We calculate lattice parameters a for 9 crystals of space group F-43m that contain germanium with PBE, using VASP, and list them below. The formula alone fixes the mean atomic mass, so no calculation enters that column.

```
crystal  mean atomic mass (u)  a (Å)
GeB4P                   24.47  6.218
PdGeF4                  42.51  6.567
Al4RuGe                 46.94  7.275
GeBiO4                  57.60  6.656
Ge5As                   73.01  7.848
ZrMoGe4                 79.62  7.547
Rb2Ge                   81.19  8.399
Ge2Sn                   87.99  6.733
GeSb4Se                106.44  8.725
```

- The lattice parameter a is largest for GeSb4Se, at 8.725 Å, and smallest for GeB4P, at 6.218 Å.
- Across the table, mean atomic masses and lattice parameters a mostly rise together.
- Compare Ge2Sn with Ge5As: the mean atomic mass of Ge2Sn is higher at 87.99 u (against 73.01 u), but its lattice parameter a of 6.733 Å is smaller than the 7.848 Å of Ge5As.